The following table contains formation energy, lattice parameter a and density for 9 crystals of space group I-42d. The values were calculated with SIESTA 5.4.2 at the PBEsol+D3(BJ) level. Mean atomic masses are obtained from the formulas alone and were not calculated.

| crystal | formation energy (eV/atom) | mean atomic mass (u) | a (Å) | density (g/cm³) |
|---|---|---|---|---|
| MgHgTe2 | -0.3839 | 120.02 | 6.39 | 6.01 |
| GaCuTe2 | -0.0716 | 97.12 | 5.95 | 6.13 |
| MgPbP2 | 0.0123 | 73.36 | 5.91 | 4.71 |
| GaCuSe2 | -0.3277 | 72.80 | 5.57 | 5.63 |
| MgHgS2 | -0.9334 | 72.25 | 5.67 | 5.11 |
| ZnGeAs2 | -0.0410 | 71.96 | 5.63 | 5.40 |
| MgGeAs2 | -0.1799 | 61.69 | 5.95 | 4.21 |
| GaCuS2 | -0.7239 | 49.35 | 5.25 | 4.55 |
| MgSiP2 | -0.3688 | 28.58 | 5.75 | 2.32 |

Where the mean atomic mass is higher, the density is, as a rule, higher too. This tendency is not followed by MgPbP2 and ZnGeAs2. Although MgPbP2 has the higher mean atomic mass (73.36 u against 71.96 u), its density is lower (4.71 g/cm³ against 5.40 g/cm³). That MgPbP2 is less dense than ZnGeAs2 in spite of its heavier atoms is due to the space those atoms occupy. The volume per atom is 25.9 Å³, compared with 22.1 Å³ for ZnGeAs2, and since density is the mean atomic mass divided by the volume per atom, this is sufficient to make MgPbP2 the less dense crystal. Among the crystals listed, GaCuTe2 has the highest density, at 6.13 g/cm³, and MgSiP2 the lowest, at 2.32 g/cm³. A steady rise of the density is observed down the group in the series GaCuS2 4.55 g/cm³, GaCuSe2 5.63 g/cm³, GaCuTe2 6.13 g/cm³, in which only one element is changed.